The table lists the substitution energy and distance to the site's neighbours of 10 point defects in crystals that contain tungsten, calculated with PET-OMat-S in UPET.

```
crystal    crystal structure                            defect  substitution energy (eV)  mean distance to neighbours (Å)
TiW2CN2                P-6m2        Mo-doped, cell of 24 atoms                     -0.10                             2.18
WMoSi4                    P2        Ga-doped, cell of 36 atoms                      0.27                             2.66
W4Si5Ge3                Amm2        Al-doped, cell of 24 atoms                     -0.57                             2.69
W3MoSi7Ge               Amm2        Ti-doped, cell of 24 atoms                     -0.38                             2.63
WSi2                  I4/mmm        Sb-doped, cell of 48 atoms                      6.45                             2.79
Mg2WB6                P6/mmm        Zn-doped, cell of 36 atoms                      1.36                             2.52
WSeS                       –  N-doped, sheet, cell of 36 atoms                      1.57                             2.05
TaWSi2C4                P3m1         B-doped, cell of 32 atoms                      1.16                             2.06
HfW2             cubic Laves        Zr-doped, cell of 24 atoms                      0.04                             3.20
WSiGe                   Cmmm        Ga-doped, cell of 36 atoms                      0.40                             2.72
```

Of all crystals listed, Sb-doped WSi2 has the highest substitution energy (6.45 eV), while Al-doped W4Si5Ge3 has the lowest substitution energy (-0.57 eV). In this table, the distance to the site's neighbours and the substitution energy show no clear relation.

Each defect is neutral. The reported energies correspond to exchange of atoms with the pure elements.